**Density, mean nearest-neighbour distance and band gap for crystals that contain cadmium**

This page gathers density, mean nearest-neighbour distance and band gap for 14 crystals that contain cadmium. None of these numbers are measured. They come from PBE calculations run in Quantum ESPRESSO.

| crystal | structure | density (g/cm³) | mean nearest-neighbour distance (Å) | band gap (eV) |
|---|---|---|---|---|
| ZnCdC2O6 | R-3 | 4.552 | 1.4854 | 3.068 |
| CdFe2O4 | spinel | 5.592 | 2.0794 | 0.000 |
| Cd2PbO4 | I4/mmm | 7.667 | 2.1012 | 0.000 |
| Nb4AlCdC2 | P-6m2 | 7.236 | 2.3769 | 0.000 |
| MgZn3CdS5 | R3m | 3.736 | 2.3874 | 1.588 |
| RbKCd2F6 | Fm-3m | 4.270 | 2.4273 | 3.057 |
| MnCdS2 | P3m1 | 3.988 | 2.4583 | 0.502 |
| Mg3CdS4 | P3m1 | 2.732 | 2.4783 | 2.239 |
| Mg2Cd3S5 | R3m | 3.644 | 2.5062 | 1.582 |
| MgCd2Se3 | P3m1 | 4.662 | 2.6406 | 0.930 |
| Zn3Cd4Te6Se | R3m | 5.445 | 2.7194 | 0.443 |
| MgCd3S4 | Pm-3m | 5.028 | 2.7243 | 0.191 |
| CdPbSe2 | Pmn2_1 | 6.774 | 2.7646 | 0.952 |
| BaCd2Sb2 | P-3m1 | 6.016 | 3.0548 | 0.000 |

The highest density in the table belongs to Cd2PbO4 (7.667 g/cm³). The lowest density belongs to Mg3CdS4 (2.732 g/cm³). Crystals with a higher density tend to have a smaller band gap, though not in every case. An example that breaks the pattern: ZnCdC2O6 (density 4.552 g/cm³, band gap 3.068 eV) and Mg2Cd3S5 (density 3.644 g/cm³, band gap 1.582 eV). Although the density of ZnCdC2O6 is higher, its band gap is larger.